For 20 crystals that contain tellurium, the effective hole mass and effective electron mass were computed with r2SCAN+rVV10. The program used was VASP. The table summarises the results. The geometry of each crystal was fixed in advance by a relaxation with PBE+D3(BJ). The column of mean atomic masses requires no calculation of this kind, since it is determined by the formula alone.

```
crystal        structure  hole mass (mₑ)  electron mass (mₑ)  mean atomic mass (u)
As4Te3S3             R3m             0.2                0.22                  77.9
ScAsTeSe2            R3m             0.4                1.01                  81.1
Ga4TeSe3            P3m1             0.2                0.12                  80.4
Sb8Te3Se2S7           Pm             0.7                0.30                  87.0
Mo2TeSe2S            R3m             0.9                0.67                  84.9
Ga8TeSe7            P3m1             0.3                0.13                  77.4
W3MoTe2Se4S2          Pm             0.9                0.55                 106.9
GaIn3TeSe3          P3m1             0.2                0.10                  97.3
Bi2Sb2Te2Se3S         Cm             0.2                0.15                 118.6
Bi2TeSe2            R-3m             0.1                0.14                 140.7
Al3GaTe2SeS         P3m1             0.3                0.45                  64.6
ScInTeSe2            R3m             0.4                0.43                  89.1
Sb2TeSeS             R3m             0.2                0.13                  96.4
WMoTe2Se2           P3m1             1.0                0.46                 115.5
Sb2Te2S              R3m             0.1                0.11                 106.2
Ga2TeSe            P-6m2             0.2                0.10                  86.5
ScSbTe2Se             Cm             0.4                0.52                 100.2
Bi2Sb2Te2Se3S        R3m             0.1                0.15                 118.6
Sc2Bi2Te3S3           Cm             0.4                0.50                  98.7
ScBiTeSe2            R3m             0.2                0.71                 107.9
```

Of the crystals in the table, 5 contain scandium. Their mean effective electron mass is 0.63 mₑ, whereas the remaining crystals have a mean of 0.25 mₑ. The table suggests a connection between effective hole mass and effective electron mass. Crystals with a larger effective hole mass usually show a larger effective electron mass as well. The trend does not hold for Sb8Te3Se2S7 and ScBiTeSe2. Although the effective hole mass of Sb8Te3Se2S7 is larger (0.7 mₑ compared with 0.2 mₑ), its effective electron mass of 0.30 mₑ is smaller than the 0.71 mₑ of ScBiTeSe2.